Calculations with PBEsol in SIESTA gave the band gaps of the 12 crystals of space group Pmm2 that contain oxygen shown below. The structures used here are those obtained by relaxation with PBE. Mean atomic mass is determined by the formula and was not calculated.

| crystal | band gap (eV) | mean atomic mass (u) |
|---|---|---|
| Li2TaNbO6 | 1.7 | 38 |
| Zr3HfO8 | 3.3 | 48 |
| TaNbO5 | 1.5 | 51 |
| Ba2ZrTiO6 | 2.3 | 51 |
| W3MoO12 | 0.2 | 52 |
| SrCaHf2O6 | 3.5 | 58 |
| ScNbPb2O6 | 2.3 | 65 |
| SrHf2SnO6 | 3.1 | 66 |
| TiSnPb2O6 | 1.7 | 68 |
| ZrSnPb2O6 | 1.9 | 72 |
| SrHf2PbO6 | 3.2 | 75 |
| HfSnPb2O6 | 2.0 | 81 |

Of all entries, SrCaHf2O6 has the largest band gap, at 3.5 eV. W3MoO12 has the smallest, at 0.2 eV. The band gap and the mean atomic mass show no evident connection here.

The series TiSnPb2O6 1.7 eV, ZrSnPb2O6 1.9 eV, HfSnPb2O6 2.0 eV shows a steady rise in band gap down the group. For the 3 entries that contain strontium, the mean band gap comes to 3.3 eV. For the rest it is 1.9 eV.